The table below lists the density, mean nearest-neighbour distance and band gap of 11 crystals that contain fluorine, as calculated with vdW-DF-cx in SIESTA. The mean atomic mass is not a result of the calculations but follows directly from the chemical formula.

| crystal | density (g/cm³) | mean nearest-neighbour distance (Å) | band gap (eV) | mean atomic mass (u) |
|---|---|---|---|---|
| H4NF (P6_3mc) | 1.02 | 1.162 | 6.365 | 6.2 |
| PHF2 (P2_12_12_1) | 2.45 | 1.556 | 2.848 | 17.5 |
| AgSiF6 (P-1) | 4.37 | 1.778 | 0.000 | 31.2 |
| LiPtF6 (R-3) | 5.35 | 1.934 | 0.000 | 39.5 |
| Cu2NF (P-4m2) | 5.73 | 1.945 | 0.000 | 40.0 |
| K2PtF6 (P-3m1) | 4.77 | 2.161 | 2.456 | 43.0 |
| Rb2NaRhF6 (Fm-3m) | 4.45 | 2.224 | 1.913 | 41.1 |
| CaMgF4 (P4/mmm) | 3.23 | 2.240 | 6.322 | 23.4 |
| CaCd3F8 (Pm-3m) | 5.59 | 2.336 | 3.636 | 44.1 |
| Na4BrF3 (Pm-3m) | 2.67 | 2.610 | 5.148 | 28.6 |
| CsF (CsCl type) | 5.62 | 3.077 | 6.149 | 76.0 |

Among the crystals in the table, Cu2NF has the highest density, at 5.73 g/cm³, while H4NF has the lowest, at 1.02 g/cm³. A higher mean atomic mass is usually accompanied by a higher density in this table. An exception is K2PtF6 compared with Cu2NF. Its mean atomic mass is higher: 43.0 u versus 40.0 u. Its density is lower: 4.77 g/cm³ versus 5.73 g/cm³. The lower density of K2PtF6 compared with Cu2NF, despite its heavier atoms, follows from the volume per atom, which is 14.99 Å³ for K2PtF6 and 11.59 Å³ for Cu2NF.